Computed bulk modulus and band gap for crystals that contain barium

Here we compare 10 crystals that contain barium by their bulk modulus and band gap. Every value comes from an r2SCAN calculation in the unnamed code.

| crystal | structure | bulk modulus (GPa) | band gap (eV) |
|---|---|---|---|
| BaSrZrTiO6 | F-43m | 174.81 | 2.859 |
| Ba3ZrSn2O9 | P-3m1 | 160.58 | 3.519 |
| Ba2HfTiO6 | Amm2 | 143.44 | 3.287 |
| Ba2ZrTiO6 | Amm2 | 138.47 | 3.262 |
| Ba3ZrPb2O9 | P-3m1 | 137.20 | 1.490 |
| BaSr2MgGe2O8 | P-3m1 | 100.81 | 4.724 |
| BaCd2As2 | P-3m1 | 50.28 | 0.720 |
| BaZrTe3 | Pnma | 35.10 | 0.146 |
| BaIn2 | P4/nmm | 30.73 | 0.000 |
| BaNa2CdSb2 | Pmc2_1 | 29.41 | 0.412 |

Where the bulk modulus is higher, the band gap tends to be larger too. With a bulk modulus of 174.81 GPa, BaSrZrTiO6 outranks BaSr2MgGe2O8 at 100.81 GPa. Its band gap, however, comes out smaller: 2.859 eV for BaSrZrTiO6 against 4.724 eV for BaSr2MgGe2O8.

Among the crystals, 6 contain oxygen. Their mean bulk modulus is 142.55 GPa, against 36.38 GPa for all the others. The bulk modulus ranges from 29.41 GPa for BaNa2CdSb2 up to 174.81 GPa for BaSrZrTiO6.